# Films with (001) faces, calculated ionisation energy and band gap

Below are ionisation energy and band gap of 15 films with (001) faces. All values were calculated with PBE in Quantum ESPRESSO.

```
crystal        crystal structure              film  ionisation energy (eV)  band gap (eV)
PbTe(001)              rock salt            16.4 Å                     4.6          0.886
Si(001)                  diamond  17.8 Å, H-capped                     4.9          0.914
CdSbS2Cl(001)               Pnma             6.4 Å                     5.6          1.192
SrTe2(001)                  Pa-3            11.9 Å                     4.9          1.448
Cd2P3Cl(001)                C2/c             3.8 Å                     5.0          1.607
Ge(001)                  diamond   5.8 Å, H-capped                     5.1          1.712
Ba2SnO4(001)              I4/mmm            20.2 Å                     3.7          2.288
ScGaO3(001)                 C2/m            17.6 Å                     6.5          2.527
TlCl(001)              rock salt             9.8 Å                     5.6          2.889
MgSiO3(001)                 C2/c             9.9 Å                     6.2          3.021
LuTaO4(001)                 P2/c             7.9 Å                     6.3          3.235
ScAlO3(001)                 Pnma             7.5 Å                     6.5          3.634
Li2HIO(001)                 Pnma             6.6 Å                     6.0          3.911
K3BrCl2(001)                Immm            13.8 Å                     5.6          4.188
HfO2(001)                 rutile             6.4 Å                     6.4          4.196
```

ScGaO3(001) and HfO2(001) match in ionisation energy (6.5 eV against 6.4 eV) but not in band gap (2.527 eV against 4.196 eV). Where the ionisation energy is higher, the band gap is usually larger too.

Compare ScGaO3(001) and K3BrCl2(001): the ionisation energy is higher for ScGaO3(001) (6.5 eV, against 5.6 eV), but the band gap is smaller (2.527 eV, against 4.188 eV). Split by whether they contain oxygen, the crystals give mean ionisation energy values of 5.9 eV (7 crystals) and 5.2 eV (the rest).